The minimum direct gap, density and volume per atom of 10 crystals of space group P3m1 that contain nitrogen were obtained from WC calculations run in GPAW, and the results are tabulated here. No calculation was needed for the mean atomic mass, which followed from the formula.

| crystal | minimum direct gap (eV) | density (g/cm³) | mean atomic mass (u) | volume per atom (Å³) |
|---|---|---|---|---|
| AlBN2 | 4.97 | 3.31 | 16 | 8.2 |
| AlSiCN | 4.10 | 3.21 | 20 | 10.5 |
| GaSiCN | 2.76 | 4.68 | 31 | 11.0 |
| ScAlGa2N4 | 2.44 | 4.60 | 33 | 12.1 |
| ScBN2 | 1.98 | 3.49 | 21 | 10.0 |
| YScGaN3 | 1.76 | 5.86 | 41 | 11.6 |
| InSiCN | 1.55 | 5.59 | 42 | 12.5 |
| InAlN2 | 0.93 | 5.47 | 42 | 12.9 |
| ScInPN | 0.90 | 4.45 | 51 | 19.1 |
| GaBPN | 0.39 | 4.37 | 31 | 11.9 |

Crystals with a higher mean atomic mass mostly had a larger volume per atom as well. ScBN2 and AlSiCN went against this. With a mean atomic mass of 21 u, ScBN2 exceeded AlSiCN, at 20 u, yet the volume per atom of ScBN2 was 10.0 Å³ and thus smaller than the 10.5 Å³ of AlSiCN. Of the crystals in the table, 3 contain indium. Their volume per atom averaged 14.8 Å³, whereas the others averaged 10.8 Å³.